Calculated defect formation energy and density of states near the Fermi level for 12 point defects in crystals that contain germanium are given in the table. The calculations used PBEsol as implemented in the unnamed code.

```
crystal      crystal structure                                                      defect  defect formation energy (eV)  DOS within 0.4 eV of the Fermi level (states/eV per atom)
Pt2SiGe                     Pm                           Si interstitial, cell of 33 atoms                         3.556                                                       0.32
TaGe2                   P6_222                         Ta-on-Ge antisite, cell of 27 atoms                         2.426                                                       0.35
Ti3Co3SiGe2                P-6        Ge vacancy (next to 3 Co and 6 Ti), cell of 26 atoms                         3.213                                                       0.70
Ge2Sn                     P3m1                  Sn vacancy (site 1 of 2), cell of 23 atoms                         2.351                                                       0.30
TiSiGe                    P2/c                                Si vacancy, cell of 23 atoms                         2.411                                                       0.53
Ti2Si3Ge                    C2  Si vacancy (next to 2 Ge, 3 Si and 5 Ti), cell of 35 atoms                         2.493                                                       0.46
SrGeO3        cubic perovskite                                Sr vacancy, cell of 39 atoms                         8.817                                                       0.33
CeMn2Ge2                I4/mmm                         Ce-on-Mn antisite, cell of 25 atoms                         2.130                                                       1.56
TiVGe4                    F222                          Ti-on-V antisite, cell of 36 atoms                        -0.927                                                       0.43
LaCuAuGe2                I-4m2                           La interstitial, cell of 26 atoms                         3.655                                                       0.35
Ti6SiGe2                 P-62m                         Ti-on-Ge antisite, cell of 54 atoms                         3.223                                                       0.75
Ge7Sn                      R3m                  Ge vacancy (site 1 of 7), cell of 31 atoms                         1.149                                                       0.21
```

The defect formation energy ranges from -0.927 eV for the Ti-on-V antisite in TiVGe4 to 8.817 eV for the Sr vacancy in SrGeO3. The defect formation energy and the density of states near the Fermi level vary largely independently of each other in these data.

The defects are neutral, and their energies refer to atoms exchanged with the pure elements.